Calculated density of states near the Fermi level and degree of spin polarisation near the Fermi level of crystals that contain tungsten

What follows is a table of density of states near the Fermi level and degree of spin polarisation near the Fermi level for 10 crystals that contain tungsten, computed with CP2K 2026.2 at the PBE level. The crystal structures used here had already been relaxed with PBEsol before these calculations were run. No calculation is needed for the mean atomic mass, which is obtained from the composition given by the formula. Calculations of this kind do not show whether all of these crystals can actually be made, and some of them exist only on paper.

```
crystal           DOS within 0.2 eV of the Fermi level (states/eV per atom)  mean atomic mass (u)  degree of spin polarisation (%)
CrWS6 (P4/mmm)                                                        0.935                    54                            38.66
ReWPb2O6 (Fm-3m)                                                      0.324                    88                            30.54
Co3Ru2W (P3m1)                                                        1.113                    94                             4.01
MnW (Cmmm)                                                            0.772                   119                            35.42
Ba2CoWO6 (Fm-3m)                                                      0.471                    61                           100.00
CrWSe6 (P4/mmm)                                                       0.949                    89                            39.68
Ba2FeWO6 (Fm-3m)                                                      0.220                    61                           100.00
VWO5 (Amm2)                                                           0.309                    45                            75.39
CoWGe (P-62m)                                                         0.957                   105                            24.86
Fe2WB4 (Immm)                                                         0.463                    48                            56.25
```

Looking at the degree of spin polarisation near the Fermi level and the density of states near the Fermi level side by side, one tends to fall as the other rises: a higher degree of spin polarisation near the Fermi level mostly comes with a lower density of states near the Fermi level. Set against ReWPb2O6, CrWSe6 breaks the pattern: with 39.68 % its degree of spin polarisation near the Fermi level is higher than the 30.54 % of ReWPb2O6, but with 0.949 states/eV per atom its density of states near the Fermi level is higher than the 0.324 states/eV per atom of ReWPb2O6. Averaged over the 4 crystals that contain oxygen, the degree of spin polarisation near the Fermi level is 76.48 %. For the remaining crystals the mean is 33.15 %.